# Computed basal-plane thermal expansion coefficient at 300 K, basal-plane Drude plasma energy, transverse speed of sound and basal-plane product of resistivity and mean free path of crystals of space group P6/mmm

Calculations with PBEsol in VASP 6.6.1 provided the basal-plane thermal expansion coefficient at 300 K, basal-plane Drude plasma energy, transverse speed of sound and basal-plane product of resistivity and mean free path of the 9 crystals of space group P6/mmm collected in the following table.

```
crystal,basal-plane thermal expansion coefficient at 300 K (×10⁻⁶/K),basal-plane Drude plasma energy (eV),transverse speed of sound (km/s),basal-plane product of resistivity and mean free path (×10⁻¹⁶ Ω m²)
CaZn5,23.7,5.924,2.8,12.3
NaHg2,21.4,5.882,1.2,15.6
YZn5,16.4,4.766,2.9,15.2
LaGa2,12.7,4.171,2.9,15.5
YGa2,11.6,5.163,3.1,13.2
YB2,5.1,5.489,5.6,10.2
LuB2,5.1,6.017,4.3,9.4
TiB2,3.5,3.697,7.7,20.9
VB2,3.4,5.852,7.0,7.6
```

The basal-plane thermal expansion coefficient at 300 K and the transverse speed of sound vary largely in opposite directions: a larger basal-plane thermal expansion coefficient at 300 K usually coincides with a lower transverse speed of sound. CaZn5 and NaHg2 do not follow the tendency. The basal-plane thermal expansion coefficient at 300 K is 23.7 ×10⁻⁶/K for CaZn5 and 21.4 ×10⁻⁶/K for NaHg2, so larger for CaZn5, while the transverse speed of sound of CaZn5 (2.8 km/s) is higher than that of NaHg2 (1.2 km/s).